Calculated distance to the site's neighbours and change in volume per atom of point defects in crystals that contain antimony

For 12 point defects in crystals that contain antimony we calculated the distance to the site's neighbours and change in volume per atom with PET-OMat-S, using UPET 0.3.1. The results are collected in the table below.

| crystal | crystal structure | defect | mean distance to neighbours (Å) | change in volume (%) |
|---|---|---|---|---|
| Mg6CuSb | Amm2 | 8.33% Cd | 3.099 | −1.2 |
| AlInSbP | R3m | 14.3% Ge | 2.570 | −2.1 |
| PtSb2 | Pa-3 | 12.5% Pb | 2.838 | 1.7 |
| Ag3Sb | Pmmn | 25% Si, +2% biaxial strain in the (010) plane | 2.948 | −2.2 |
| CuSbS2 | Pnma | 12.5% Ti | 2.367 | 0.5 |
| GeSnSb2 | I-42d | 12.5% Bi | 3.176 | 0.7 |
| Al2Ga3SbAs4 | R3m | Cd-doped, cell of 30 atoms | 2.634 | 1.1 |
| In2SbP | R-3m | 14.3% Sn | 3.165 | 0.2 |
| AlInSbAs | R3m | Se-doped, cell of 28 atoms | 2.752 | 1.1 |
| MnNiSb | half-Heusler | Zn-doped, cell of 24 atoms | 2.681 | 2.8 |
| GaInSbAs | Pmm2 | 12.5% Cd, −1.5% biaxial strain in the (001) plane | 2.723 | 0.3 |
| Pt5SiSb | P4/mmm | 20% Ir | 2.455 | −1.3 |

No clear relationship between the distance to the site's neighbours and the change in volume per atom is apparent in this table. The largest change in volume per atom in the table is that of Zn-doped MnNiSb (2.8 %), and the smallest is that of Ag3Sb with 25% Si (−2.2 %).